### Computed minimum direct gaps for crystals that contain lithium

Calculations with HSE06@PBE in GPAW have now been completed for 7 crystals that contain lithium, and the table presents the resulting minimum direct gaps. The geometries were not relaxed in the present calculations. They had been relaxed earlier with PBEsol. The mean atomic mass is given by the composition and is therefore independent of the calculations reported here.

```
crystal,mean atomic mass (u),minimum direct gap (eV)
LiBiO3 (R-3),52.78,2.77
NaLiIn2Se4 (C222_1),71.93,2.33
Li2CO3 (C2/m),12.31,6.80
LiTaO3 (R-3c),47.18,5.21
NaLiSb2F12 (R-3m),31.34,7.39
NaLiP2Se4 (Cm),50.97,0.46
LiYSe2 (R-3m),63.45,3.69
```

- Of the crystals in the table, NaLiSb2F12 has the largest minimum direct gap, at 7.39 eV, and NaLiP2Se4 the smallest, at 0.46 eV.
- Crystals with a higher mean atomic mass tend to have a smaller minimum direct gap, although the relation is not strict.
- LiYSe2 and NaLiP2Se4 form an exception: the higher mean atomic mass belongs to LiYSe2 (63.45 u, compared with 50.97 u), whereas its minimum direct gap (3.69 eV) is larger than that of NaLiP2Se4 (0.46 eV).
- For the 3 entries that contain selenium, the mean minimum direct gap amounts to 2.16 eV, as against 5.54 eV for the remainder.